The table below gives the density, mean nearest-neighbour distance and effective electron mass of 13 crystals that contain hafnium, calculated with PBE in GPAW. Of the quantities tabulated, only the mean atomic mass is obtained from the formula rather than calculated.

```
crystal            structure  density (g/cm³)  mean atomic mass (u)  mean nearest-neighbour distance (Å)  electron mass (mₑ)
Ba2SrHf3O9             P-3m1             7.81                    69                                 2.27                0.48
Ba2ZrHfO6             P4/mmm             7.08                    64                                 2.28                0.52
BaCaHf2O6              Fm-3m             7.22                    63                                 2.26                0.51
SrHfO3      cubic perovskite             7.27                    63                                 2.25                0.49
Hf3Ge3N8                 P-6             6.80                    62                                 1.93                0.32
Hf3Ge3N8                  C2             8.00                    62                                 1.91                0.66
ZrHf2O6                P-3m1             9.10                    60                                 2.21                1.00
HfGe2N4               spinel             7.89                    54                                 2.05                0.68
HfIn2GeO7                 Cm             6.13                    54                                 1.91                0.36
HfGeO4               P-42_1m             7.70                    53                                 1.96                0.40
MgHfO3                  P4mm             5.91                    50                                 2.03                0.41
Sr2HfSi2O8              P4bm             4.63                    41                                 1.83                0.47
HfAl2GeO6             P4/mmm             6.65                    40                                 1.98                0.43
```

As a rule, though not without exceptions, the crystals with a higher density are also those with a larger effective electron mass. Hf3Ge3N8 (P-6) and Sr2HfSi2O8 illustrate an exception: the density of Hf3Ge3N8 (P-6) (6.80 g/cm³) is higher than that of Sr2HfSi2O8 (4.63 g/cm³), but the effective electron mass of Hf3Ge3N8 (P-6) (0.32 mₑ) is smaller than that of Sr2HfSi2O8 (0.47 mₑ). In terms of effective electron mass, ZrHf2O6 (1.00 mₑ) and Hf3Ge3N8 (P-6) (0.32 mₑ) mark the two ends of the range.

Volumes from PBE tend to be a little larger than measured ones, which makes the densities slightly low.